### Sheets that contain sulfur compared by band gap, layer spacing, energy above the bulk and mean nearest-neighbour distance

For 6 sheets that contain sulfur the table gives band gap, layer spacing, energy above the bulk and mean nearest-neighbour distance. The numbers were calculated with PBE+D3(BJ), run in SIESTA.

```
crystal	form	band gap (eV)	layer spacing (Å)	energy above the bulk (J/m²)	mean nearest-neighbour distance (Å)
Bi2Te2S	2 layers	0.617	9.870	0.49	3.0285
GeSeS	2 layers	0.000	5.825	0.45	2.5061
Sn3Se5S	2 layers	0.753	5.913	0.44	2.6970
SnS2	4 layers	1.189	5.723	0.38	2.6103
ZnCdP2S6	2 layers	2.165	6.482	0.35	2.1786
Ga2SeS	4 layers	1.376	7.778	0.34	2.4311
```

Sort by mean nearest-neighbour distance and the energy above the bulk mostly climbs along, though a few crystals step out of line. Compare Sn3Se5S and GeSeS. The mean nearest-neighbour distance of Sn3Se5S is larger (2.6970 Å against 2.5061 Å), but its energy above the bulk is lower (0.44 J/m² against 0.45 J/m²). Looking at mean nearest-neighbour distance, the range runs from 2.1786 Å for ZnCdP2S6 up to 3.0285 Å for Bi2Te2S.